Band gap, ionisation energy and electron affinity of sheets that contain indium

Ran 6 sheets that contain indium in VASP 6.6.1 with r2SCAN. The table lists the resulting band gap, ionisation energy and electron affinity. Crystal structures: relaxed with PBE+D3(BJ) first. The values here were calculated on those.

```
crystal                            form  band gap (eV)  ionisation energy (eV)  electron affinity (eV)
InAgI4                     single layer            1.0                   5.809                     4.8
In2Te5                         2 layers            1.1                   5.173                     4.1
MgIn2Se4                   single layer            1.3                   5.600                     4.3
InTe      turned 180°, Te over a hollow            1.3                   5.181                     3.9
InSe         parallel, Se over a hollow            1.4                   5.912                     4.5
InS              turned 180°, S over In            1.9                   6.387                     4.5
```

Most crystals here follow one pattern. The larger the electron affinity, the higher the ionisation energy. A few break it. Compare InAgI4 and InS. InAgI4 has the larger electron affinity, 4.8 eV against 4.5 eV. But its ionisation energy is lower, 5.809 eV against 6.387 eV. Largest value of electron affinity is for InAgI4 (4.8 eV). Smallest is for InTe (3.9 eV).